I computed the volume per atom, formation energy, density of states near the Fermi level and Fermi velocity for 15 crystals that contain platinum with PBE, using GPAW, and collect the results in the following table.

<table>
<tr><th>crystal</th><th>volume per atom (Å³)</th><th>formation energy (eV/atom)</th><th>DOS within 0.2 eV of the Fermi level (states/eV per atom)</th><th>mean Fermi velocity (×10⁵ m/s)</th></tr>
<tr><td>CuAgPtSn (F-43m)</td><td>16.81</td><td>-0.1111</td><td>0.352</td><td>9.440</td></tr>
<tr><td>InTlPt (half-Heusler)</td><td>23.91</td><td>-0.2495</td><td>0.430</td><td>9.138</td></tr>
<tr><td>Li2Pt (P6/mmm)</td><td>13.76</td><td>-0.5275</td><td>0.237</td><td>8.065</td></tr>
<tr><td>BeGaPt2 (Heusler)</td><td>13.61</td><td>-0.5228</td><td>0.459</td><td>7.331</td></tr>
<tr><td>BePt2Si (Heusler)</td><td>13.13</td><td>-0.4484</td><td>0.447</td><td>7.282</td></tr>
<tr><td>ZnPtAs2 (R3m)</td><td>22.63</td><td>-0.0347</td><td>0.532</td><td>5.671</td></tr>
<tr><td>Ca2ZnPt (Amm2)</td><td>24.86</td><td>-0.6342</td><td>0.566</td><td>4.859</td></tr>
<tr><td>AlAgPtIr (P4mm)</td><td>15.48</td><td>-0.2106</td><td>0.677</td><td>4.594</td></tr>
<tr><td>CoCuPt2 (P-6m2)</td><td>13.87</td><td>-0.0731</td><td>1.030</td><td>3.560</td></tr>
<tr><td>CoCuPt (I4mm)</td><td>13.08</td><td>0.0022</td><td>0.924</td><td>3.304</td></tr>
<tr><td>TaFeNiPt (P4mm)</td><td>14.18</td><td>-0.2276</td><td>0.951</td><td>3.164</td></tr>
<tr><td>TiAlCoPt (Pmmm)</td><td>14.13</td><td>-0.6661</td><td>0.728</td><td>3.111</td></tr>
<tr><td>MnFePdPt (Pmmm)</td><td>14.46</td><td>-0.1470</td><td>1.040</td><td>3.082</td></tr>
<tr><td>CuPt (I4_1/amd)</td><td>14.02</td><td>-0.0919</td><td>0.792</td><td>2.859</td></tr>
<tr><td>TaCoPtRu (P4mm)</td><td>14.59</td><td>-0.1487</td><td>1.044</td><td>2.244</td></tr>
</table>

The Fermi velocity is highest for CuAgPtSn, with 9.440 ×10⁵ m/s, and lowest for TaCoPtRu, with 2.244 ×10⁵ m/s. Crystals with a higher density of states near the Fermi level mostly have a lower Fermi velocity. Not every pair follows this. For CoCuPt2 the density of states near the Fermi level is 1.030 states/eV per atom and for TiAlCoPt it is 0.728 states/eV per atom, so CoCuPt2 has the higher density of states near the Fermi level, yet the Fermi velocity of CoCuPt2, 3.560 ×10⁵ m/s, is higher than that of TiAlCoPt, 3.111 ×10⁵ m/s.